Table of ionisation energy and band gap: films with (001) faces

This table holds ionisation energy and band gap of 18 films with (001) faces. Each value is a PBE0@PBE result from GPAW 26.7.0. Structures come from an earlier relaxation with PBE.

```
crystal      crystal structure                     film  ionisation energy (eV)  band gap (eV)
SrMoO4(001)             I4_1/a                    6.1 Å                    8.70           6.39
Li2CO3(001)               C2/c                    8.7 Å                    7.89           7.44
HfSnO4(001)             P2_1/c                    5.4 Å                    8.57           4.79
CdSe2(001)                Pa-3                    6.7 Å                    5.95           2.24
KNaTe(001)                Pnma                    9.4 Å                    4.41           3.17
SnF2(001)             P4_12_12                    6.4 Å                    6.74           4.62
SrS(001)                     –  12 Å, Sr at the surface                    5.66           4.34
RuTe2(001)                Pa-3                    6.5 Å                    5.70           1.62
TlBr(001)            rock salt                   10.2 Å                    6.52           4.15
KF(001)              rock salt                   13.5 Å                    8.18           7.78
TaAlO4(001)               C2/m                   12.4 Å                    8.53           6.52
SiGeO4(001)               P2_1                   14.3 Å                    9.92           5.27
AgCl(001)            rock salt                    5.6 Å                    7.38           3.63
SiO2(001)             P4_12_12                    5.3 Å                    9.78           6.02
KIO4(001)               I4_1/a                    6.5 Å                    9.49           5.49
NaLuO2(001)           I4_1/amd                    5.0 Å                    6.32           5.09
SnS2(001)                Fd-3m                   13.2 Å                    7.03           2.41
ZrGeO4(001)             I4_1/a                   10.7 Å                    9.21           6.33
```

The table shows a tendency: a higher ionisation energy goes mostly with a larger band gap. The tendency does not always hold. For SiGeO4(001), the ionisation energy is higher than for KF(001) (9.92 eV against 8.18 eV), and still its band gap is smaller (5.27 eV against 7.78 eV). With ionisation energy values of 5.66 eV and 5.70 eV, SrS(001) and RuTe2(001) are almost alike. In band gap they are not: 4.34 eV against 1.62 eV.